### Table of density, density of states near the Fermi level and volume per atom for crystals that contain cadmium

We look at 11 crystals that contain cadmium in this table. The density, density of states near the Fermi level and volume per atom were calculated with r2SCAN+rVV10, using the unnamed code. The mean atomic mass is listed for comparison. It is worked out from the formula alone.

```
crystal            mean atomic mass (u)  density (g/cm³)  DOS within 0.2 eV of the Fermi level (states/eV per atom)  volume per atom (Å³)
CdGeCO (P3m1)                        53             5.87                                                      0.590                15.078
CdBi2 (I4/mmm)                      177            10.42                                                      0.530                28.183
LiCd2P2 (I4/mmm)                     59             4.71                                                      0.367                20.729
CdPd5Se (P4/mmm)                    103            10.63                                                      0.291                16.150
Cd4Bi2O (I4/mmm)                    126             8.99                                                      0.257                23.328
CdSnO2 (P-6m2)                       66             6.52                                                      0.207                16.750
CdSnSe2 (P-6m2)                      97             4.76                                                      0.197                33.932
CdSnSe2 (P4mm)                       97             5.94                                                      0.128                27.213
CdPbSe2 (P4mm)                      119             7.17                                                      0.116                27.653
HfIn2CdO6 (P-6m2)                    62             7.50                                                      0.106                13.647
Cd3TeS2 (I4/mmm)                     88             6.44                                                      0.098                22.729
```

CdPd5Se has the highest density in the table, at 10.63 g/cm³. LiCd2P2 has the lowest density, at 4.71 g/cm³. Compare the density with the mean atomic mass. On the whole, a higher density comes with a higher mean atomic mass. Compare HfIn2CdO6 with CdSnSe2 (P-6m2). The density is 7.50 g/cm³ for HfIn2CdO6 and 4.76 g/cm³ for CdSnSe2 (P-6m2). By the tendency, you would expect the opposite of what we find: the mean atomic mass of HfIn2CdO6 is lower, 62 u against 97 u. Heavier atoms do not always mean a denser crystal. In CdSnSe2 (P-6m2), the volume per atom is 33.932 Å³, compared with 13.647 Å³ in HfIn2CdO6. That larger volume is why CdSnSe2 (P-6m2) ends up less dense than HfIn2CdO6, despite its heavier atoms.